Table of band gap and effective electron mass for crystals of three elements

This table holds calculated values of the band gap and effective electron mass for 9 crystals of three elements. All calculations used GLLB-SC and were run in GPAW. Before these calculations, the structures had been relaxed with r2SCAN+D3(BJ).

```
crystal          band gap (eV)  electron mass (mₑ)
MgH2O2 (P-3m1)           8.366               0.507
H2SeO3 (P1)              7.145               1.246
Be4I5Br3 (P1)            6.804               0.896
AlB7N8 (Cm)              3.894               1.636
SnSeS (Pm)               1.508               0.591
ZrSeS (C2/m)             1.490               0.677
HfSeS (P2/m)             1.344               0.503
HgPbSe2 (R3m)            1.057               0.277
GaIn3Se4 (P3m1)          0.974               0.122
```

AlB7N8 has the largest effective electron mass in the table, 1.636 mₑ, and GaIn3Se4 the smallest, 0.122 mₑ. In most cases, the crystal with the larger effective electron mass also has the larger band gap. Compare AlB7N8 and MgH2O2: AlB7N8 has a larger effective electron mass, 1.636 mₑ against 0.507 mₑ, and still its band gap of 3.894 eV is smaller than the 8.366 eV of MgH2O2. The mean effective electron mass is 0.569 mₑ among the 6 crystals that contain selenium and 1.013 mₑ among all others.